We used MACE 0.3.16 with MACE-MPA-0 to calculate the longitudinal speed of sound and shear modulus of 11 crystals that contain tantalum. The table shows what came out. Calculations like these do not tell us whether all of these crystals can actually be made, and some of them exist only on paper.

```
crystal,longitudinal speed of sound (km/s),shear modulus (GPa)
K2TaBiO6 (Amm2),5.1,60.90
HfTaO4 (R-3m),6.0,88.62
Ta2CuHgO6 (R32),4.6,50.48
Sr2LaTaP4 (C2/m),4.7,37.31
Ba2TaFeO6 (P4/mmm),5.9,80.89
TaW2B6 (R-3m),5.8,155.23
Ta2Co3Ag (R-3m),4.8,70.30
TaNbSe5 (C2/m),3.0,18.10
TaAg3 (Cu3Au type),3.7,33.13
TaO2 (Pa-3),6.0,66.73
TaNbN (P31m),5.9,98.81
```

TaW2B6 and TaNbN have nearly the same longitudinal speed of sound (5.8 km/s and 5.9 km/s), but their shear moduli are clearly different (155.23 GPa and 98.81 GPa). Most of the time, the crystals whose longitudinal speed of sound is higher are also the ones whose shear modulus is higher. One case that goes against this is TaO2 compared with TaW2B6. With a longitudinal speed of sound of 6.0 km/s against 5.8 km/s, TaO2 has the higher longitudinal speed of sound, but its shear modulus of 66.73 GPa is lower than the 155.23 GPa of TaW2B6. On average, the longitudinal speed of sound is 5.5 km/s for the 5 crystals that contain oxygen and 4.7 km/s for the rest.